### Exercise: defect formation energy, maximum gap near the Fermi level and outward shift of the neighbours for a set of titanium vacancies

For this exercise we take 9 titanium vacancies and tabulate their defect formation energy, maximum gap near the Fermi level and outward shift of the neighbours. Every value was calculated with PBEsol, using VASP.

```
crystal,crystal structure,defect,defect formation energy (eV),max. gap near the Fermi level (eV),mean outward shift of neighbours (Å)
ZrTiO4,Pmc2_1,"Ti vacancy, cell of 23 atoms",15.857,2.3,0.33
HfTiO4,Pc,"Ti vacancy, cell of 23 atoms",15.338,2.4,0.16
Ti3PbO8,Cmmm,"Ti vacancy (site 1 of 2), cell of 23 atoms",15.065,1.1,0.23
TiO2,I4_1/amd,"Ti vacancy, +2.4% biaxial strain in the (001) plane, cell of 23 atoms",14.820,2.0,-0.04
Li2TiO3,Immm,"Ti vacancy, cell of 29 atoms",14.729,2.8,0.18
BaTiO3,P4mm,"Ti vacancy, cell of 39 atoms",14.489,2.2,0.18
HfTi4Pb5O15,Cm,"Ti vacancy (site 2 of 4), cell of 24 atoms",11.592,1.1,0.26
SrLiTiH6,F-43m,"Ti vacancy, cell of 35 atoms",4.500,0.3,0.21
TiCoAs,half-Heusler,"Ti vacancy, cell of 23 atoms",4.261,0.6,-0.04
```

Crystals with a larger maximum gap near the Fermi level tend, on the whole, to have a higher defect formation energy as well. Compare the Ti vacancy in BaTiO3 with the Ti vacancy in Ti3PbO8. The maximum gap near the Fermi level of the Ti vacancy in BaTiO3 is larger (2.2 eV against 1.1 eV), while its defect formation energy is lower (14.489 eV against 15.065 eV). The maximum gap near the Fermi level is largest for the Ti vacancy in Li2TiO3 (2.8 eV) and smallest for the Ti vacancy in SrLiTiH6 (0.3 eV).